The table below lists the Young's modulus, transverse speed of sound and bulk modulus of 11 crystals of three elements, all calculated with LDA in the unnamed code.

\begin{tabular}{lrrr}
\hline
crystal & Young's modulus (GPa) & transverse speed of sound (km/s) & bulk modulus (GPa) \\
\hline
In4Bi3Sb (P-43m) & 41.5 & 1.49 & 41 \\
Cs3TaO8 (I-42m) & 38.1 & 1.59 & 40 \\
Ba4Se3S5 (P1) & 35.1 & 1.68 & 43 \\
MnCo2Sb (Heusler) & 119.6 & 2.09 & 199 \\
CoNiPt4 (P4/mmm) & 287.3 & 2.41 & 279 \\
FeNiPt2 (P4/mmm) & 295.3 & 2.62 & 264 \\
Ti2AlMo (Heusler) & 126.0 & 2.76 & 169 \\
WMo2Sn6 (C222) & 208.8 & 2.77 & 149 \\
Hf3TiN4 (Pm-3m) & 461.3 & 3.87 & 302 \\
ReMoO6 (P4/mnc) & 268.1 & 4.51 & 112 \\
ZrSi3O8 (Cmmm) & 402.6 & 5.80 & 278 \\
\hline
\end{tabular}

Crystals with a higher transverse speed of sound mostly have a higher Young's modulus as well, although this is a tendency rather than a strict rule. Ba4Se3S5 and In4Bi3Sb go against this. The transverse speed of sound is higher for Ba4Se3S5 (1.68 km/s) than for In4Bi3Sb (1.49 km/s), whereas the Young's modulus of Ba4Se3S5, 35.1 GPa, is lower than that of In4Bi3Sb, 41.5 GPa. The transverse speed of sound is highest for ZrSi3O8, at 5.80 km/s, and lowest for In4Bi3Sb, at 1.49 km/s. The 3 crystals that contain oxygen have a mean transverse speed of sound of 3.97 km/s, the others one of 2.46 km/s.